## Formation energy, volume per atom and density in a set of crystals of space group I4/mmm that contain palladium

The table below lists the formation energy, volume per atom and density of 17 crystals of space group I4/mmm that contain palladium, as calculated with PET-OMat-S in UPET.

```
crystal,formation energy (eV/atom),volume per atom (Å³),density (g/cm³)
Pd2BC2,0.74,11.3,7.265
Pd3Pt5,-0.04,15.4,17.415
Pd5Pt3,-0.04,15.3,15.115
MnFe3Pd4,-0.07,14.1,9.545
In8CoCuPd2,-0.19,21.6,8.034
NiPd2Si6,-0.25,15.3,5.303
Ti2Pd,-0.46,16.2,6.927
TaPd3,-0.48,15.6,13.332
MgPd3,-0.49,15.6,9.122
CaPd2Ge2,-0.71,19.3,6.836
CaPd2As2,-0.73,19.5,6.870
HfPd2,-0.83,17.1,12.633
NdPd2As2,-0.84,19.5,8.645
Rb2HgPdI6,-0.86,43.7,4.713
LaPd2As2,-0.91,19.9,8.363
Cs2HgPdI6,-0.92,44.8,4.941
YPd2Si2,-0.95,17.2,6.918
```

The formation energy and the volume per atom tend to move in opposite directions: where the formation energy is higher, the volume per atom is usually smaller. Not every pair follows this pattern. For In8CoCuPd2 the formation energy is -0.19 eV/atom and for HfPd2 it is -0.83 eV/atom, so In8CoCuPd2 has the higher formation energy, yet the volume per atom of In8CoCuPd2, 21.6 Å³, is larger than the 17.1 Å³ of HfPd2.